Minimum direct gap, electron affinity and ionisation energy across films with (001) faces

The table below lists the minimum direct gap, electron affinity and ionisation energy of 10 films with (001) faces. All values were calculated with PBEsol in SIESTA 5.4.2. Before these calculations, all structures were relaxed with PBE.

```
crystal	crystal structure	film	minimum direct gap (eV)	electron affinity (eV)	ionisation energy (eV)
MgWO4(001)	P2/c	10.0 Å	3.58	4.08	7.53
ZnWO4(001)	P2/c	7.5 Å	2.84	4.70	7.37
SrLaI4(001)	C2/c	12.4 Å	0.41	2.30	2.69
ScTaO4(001)	P2/c	7.7 Å	2.93	3.35	6.28
Ge(001)	P4_32_12	5.4 Å, H-capped	2.01	3.28	5.13
Li2CO3(001)	C2/c	11.5 Å	5.15	1.14	6.18
MgSiO3(001)	Pnma	9.7 Å	3.33	3.41	6.71
Y2HfO5(001)	Cmcm	5.4 Å	3.18	0.96	3.88
HfGeO4(001)	I4_1/a	8.0 Å	3.61	3.99	7.38
NaSb(001)	P2_1/c	5.6 Å	1.20	2.20	3.40
```

The minimum direct gap ranges from 0.41 eV for SrLaI4(001) to 5.15 eV for Li2CO3(001). In general, the minimum direct gap rises with the ionisation energy, though not in every case. ZnWO4(001) and Li2CO3(001) run against this tendency. ZnWO4(001) has the higher ionisation energy (7.37 eV against 6.18 eV), yet its minimum direct gap is smaller (2.84 eV against 5.15 eV). The ionisation energy hardly separates ScTaO4(001) (6.28 eV) from Li2CO3(001) (6.18 eV). The minimum direct gap does, with 2.93 eV against 5.15 eV. Averaged over the 7 crystals that contain oxygen, the minimum direct gap is 3.52 eV. The remaining crystals average 1.21 eV.